# Table of outward shift of the neighbours and defect formation energy for point defects in crystals that contain molybdenum

For 12 point defects in crystals that contain molybdenum, the outward shift of the neighbours and defect formation energy were calculated with MACE-MPA-0 using MACE, and the results are given below.

```
crystal   crystal structure                                                                        defect  mean outward shift of neighbours (Å)  defect formation energy (eV)
Ti4MoN5                C2/m                                    Ti vacancy (site 1 of 2), cell of 29 atoms                                  0.06                          3.38
HfCo4Mo               F-43m                                           Mo-on-Co antisite, cell of 24 atoms                                  0.03                          0.57
MoSeS                     –                                    Mo-on-Se antisite, sheet, cell of 36 atoms                                  0.03                          4.00
CrMo2N3               P-6m2                                                  Mo vacancy, cell of 23 atoms                                  0.03                          0.93
NbMoN2             P6_3/mmc                                           Nb-on-Mo antisite, cell of 32 atoms                                  0.02                         -1.21
Ta2WMoC4               Amm2                      C vacancy (next to 2 Mo, 3 Ta and 1 W), cell of 23 atoms                                  0.01                          1.36
Pt6WMo2                C2/m                                            W-on-Mo antisite, cell of 27 atoms                                  0.00                          0.00
MoP                 WC type  P-on-Mo antisite, +2.4% biaxial strain in the (0001) plane, cell of 36 atoms                                  0.00                          2.17
Al5CuWMo             P4/mmm                                                  Cu vacancy, cell of 31 atoms                                 -0.01                          1.28
WMoSi4                 Cmmm                                                   W vacancy, cell of 35 atoms                                 -0.02                          2.95
Hf3MoC4                R-3m                             Mo-on-Hf antisite (site 1 of 2), cell of 32 atoms                                 -0.04                          2.34
TiAl6Mo                C2/m                    Al vacancy (next to 8 Al, 3 Mo and 1 Ti), cell of 23 atoms                                 -0.05                          1.62
```

The defect formation energy ranges from -1.21 eV for the Nb-on-Mo antisite in NbMoN2 to 4.00 eV for the Mo-on-Se antisite in MoSeS. No clear relation between the defect formation energy and the outward shift of the neighbours is seen in this table. Only neutral defects are included, and their energies are taken relative to the pure elements with which atoms are exchanged.